Computed minimum direct gaps of selected crystals of four elements

For 11 crystals of four elements, minimum direct gaps were computed at the PBE+U level using SIESTA and are summarized in the table. Geometries were taken from a preceding PBE relaxation. Unlike the other columns, the mean atomic mass follows from the chemical formula rather than from calculation.

```
crystal    structure  mean atomic mass (u)  minimum direct gap (eV)
Sr2ZrHfO6       P4/m                 54.09                     3.59
SiGeN2O         P2_1                 28.95                     3.68
BaSrTi2O6     P4/mmm                 41.67                     2.35
BaCaTi2O6     P4/mmm                 36.91                     2.33
Zr2TiSiO8       Cmm2                 32.20                     2.32
Sr2HfTiO6       I4/m                 49.76                     2.91
Ba2HfTiO6       P4mm                 59.70                     2.74
YScAl2O6        Imm2                 28.38                     3.81
Zr2SiPbO8        I-4                 45.48                     2.01
CaLa2TiO6        R-3                 46.18                     3.55
Zr2SiGeO8       Cmm2                 34.26                     2.30
```

YScAl2O6 has the largest minimum direct gap in the table (3.81 eV), and Zr2SiPbO8 has the smallest minimum direct gap (2.01 eV). Mean atomic mass varies independently of minimum direct gap across the listed crystals, as far as the table shows.

Whether each of these crystals can be made is not addressed by calculations of this kind, and some exist only in computation.